For 12 crystals that contain silicon, the formation energy and volume per atom were calculated with SevenNet-l3i5 using SevenNet 0.13.0. The results are given in the table below. The mean atomic mass column was determined from the composition alone and did not depend on the calculations.

| crystal | structure | formation energy (eV/atom) | mean atomic mass (u) | volume per atom (Å³) |
|---|---|---|---|---|
| Cd3SiO | Pm-3m | -0.0045 | 76 | 19.012 |
| Zr2V2SiGe | P4mm | -0.7256 | 64 | 16.793 |
| DyCoSi | Pnma | -0.7469 | 83 | 16.612 |
| MnSi2 | fluorite | -0.2686 | 37 | 13.956 |
| ZrFe2Si2 | I4/mmm | -0.6904 | 52 | 13.819 |
| Ru2Si | Pnma | -0.4042 | 77 | 13.322 |
| Si2SnC3 | Cmc2_1 | 0.1430 | 35 | 12.113 |
| SiSn3O8 | P2/m | -1.7886 | 43 | 11.371 |
| MgZnSiO4 | Imma | -2.3264 | 26 | 9.892 |
| HfSi3O8 | Immm | -2.6853 | 33 | 9.213 |
| MgSiO3 | R-3 | -2.6925 | 20 | 9.061 |
| Si3GeO8 | Pmm2 | -2.3366 | 24 | 8.422 |

A tendency was seen for the mean atomic mass to be higher in crystals with a larger volume per atom. Compared with DyCoSi, Cd3SiO had a larger volume per atom (19.012 Å³ against 16.612 Å³) but a lower mean atomic mass (76 u against 83 u), contrary to the trend.

A further exception was found for Zr2V2SiGe and Ru2Si. Although the volume per atom of Zr2V2SiGe was larger (16.793 Å³ vs. 13.322 Å³), its mean atomic mass of 64 u was lower than the 77 u of Ru2Si. The largest volume per atom in the set belonged to Cd3SiO, at 19.012 Å³, while Si3GeO8 had the smallest volume per atom, at 8.422 Å³.